# A look at films that contain selenium through their ionisation energy, band gap and electron affinity

For 7 films that contain selenium, we calculated the ionisation energy, band gap and electron affinity with optB86b-vdW, using VASP 6.6.1. The results are collected in the table that follows. Before these calculations, each structure was relaxed with another method, PBE.

```
crystal              crystal structure                     film  ionisation energy (eV)  band gap (eV)  electron affinity (eV)
Li5Ga5Te8Se2(11-20)                  –  11 Å, Se at the surface                    5.34           0.68                   4.664
BiSbSe3(100)                      Pnma                   17.4 Å                    5.47           0.90                   4.574
Bi2Se3(100)                       Pnma                    5.8 Å                    5.67           1.00                   4.665
Cd2SeS(11-20)                     R-3m                    4.0 Å                    5.50           0.97                   4.525
Sc2GeTe3Se(100)                   Imm2                   14.5 Å                    4.91           0.52                   4.394
GaCuSe2(110)                     I-42d                   10.1 Å                    5.32           0.86                   4.461
In2CdSe4(101)                    I-42m                   15.9 Å                    5.88           0.79                   5.090
```

The electron affinity ranges from 4.394 eV for Sc2GeTe3Se(100) up to 5.090 eV for In2CdSe4(101). As a rule of thumb, the electron affinity follows the ionisation energy here. A crystal whose ionisation energy is higher mostly has an electron affinity that is larger. One exception is Cd2SeS(11-20). Its ionisation energy of 5.50 eV is higher than the 5.34 eV of Li5Ga5Te8Se2(11-20), but its electron affinity, at 4.525 eV, is smaller than that of Li5Ga5Te8Se2(11-20), at 4.664 eV.